# The defect formation energy, outward shift of the neighbours and maximum shift of a host atom of phosphorus vacancies

This step of the workflow collects the defect formation energy, outward shift of the neighbours and maximum shift of a host atom of 7 phosphorus vacancies, each calculated with PBEsol using the unnamed code.

```
crystal        crystal structure                                      defect  defect formation energy (eV)  mean outward shift of neighbours (Å)  max. shift of a host atom (Å)
Cu2WP2Cl2                      –          P vacancy, sheet, cell of 27 atoms                          1.53                                −0.068                          0.772
Ga6AsP5                     P3m1   P vacancy (site 3 of 5), cell of 47 atoms                          3.14                                −0.159                          0.424
CaZnNiP2                   I-4m2                 P vacancy, cell of 24 atoms                          0.24                                −0.216                          0.720
RuP4                         P-1   P vacancy (site 2 of 6), cell of 29 atoms                          3.29                                −0.044                          0.235
AlIn4As2P3                   R3m  P vacancy (next to 4 In), cell of 29 atoms                          2.21                                −0.326                          0.613
Ti3Ag2P6TeO24                 R3   P vacancy (site 2 of 2), cell of 35 atoms                         12.51                                 0.369                          0.868
TaNbAsP                     Imm2                 P vacancy, cell of 35 atoms                          4.74                                 0.011                          0.055
```

Looking at the outward shift of the neighbours column, the P vacancy in Ti3Ag2P6TeO24 comes out on top with 0.369 Å and the P vacancy in AlIn4As2P3 at the bottom with −0.326 Å. Across most of the table, the crystals with a larger outward shift of the neighbours are also the ones with a higher defect formation energy. One exception is the P vacancy in Cu2WP2Cl2 compared with the P vacancy in Ga6AsP5: its outward shift of the neighbours is larger, −0.068 Å against −0.159 Å, but its defect formation energy of 1.53 eV is lower than the 3.14 eV of the P vacancy in Ga6AsP5. The defects are neutral, and their energies are for atoms exchanged with the pure elements.